## Results on change in volume per atom, distance to the site's neighbours and substitution energy for bromine-doped crystals

Listed below are the change in volume per atom, distance to the site's neighbours and substitution energy of 9 bromine-doped crystals. All values are calculated, with PET-OMAD-S as the method and UPET as the program.

```
crystal,crystal structure,defect,change in volume (%),mean distance to neighbours (Å),substitution energy (eV)
Zn2SeS,P-4m2,"Br-doped, cell of 32 atoms",2.2,2.6539,0.808
PtTe2,CdI2 type,"Br-doped, cell of 27 atoms",-0.2,2.7781,0.307
PbS,rock salt,"Br-doped, cell of 32 atoms",1.4,3.1222,-0.099
CuS2,Pa-3,"Br-doped, cell of 24 atoms",1.9,2.2980,0.802
InTe,I4/mcm,"Br-doped, +1% biaxial strain in the (001) plane, cell of 32 atoms",0.3,2.7787,-0.511
Pt3Bi2S2,I2_13,"Br-doped, cell of 28 atoms",1.3,2.5541,0.835
KNbSe2,P6_3/mmc,"Br-doped, −2% biaxial strain in the (0001) plane, cell of 32 atoms",0.4,2.6894,0.826
Li2Cu2TeSe,P4mm,"Br-doped, cell of 24 atoms",0.3,2.8917,-0.014
Cd4Te3S,Pmm2,"Br-doped, cell of 32 atoms",2.3,2.9556,0.009
```

Among all entries, the substitution energy is highest for Br-doped Pt3Bi2S2, with 0.835 eV, and lowest for Br-doped InTe, with -0.511 eV. A higher substitution energy is, for the most part, accompanied by a smaller distance to the site's neighbours. The comparison of Br-doped KNbSe2 with Br-doped CuS2 runs against this tendency. Although the substitution energy of Br-doped KNbSe2 is higher, at 0.826 eV compared with 0.802 eV, its distance to the site's neighbours of 2.6894 Å is larger than the 2.2980 Å of Br-doped CuS2.

The defect energies are stated for neutral defects, with atoms exchanged with the pure elements.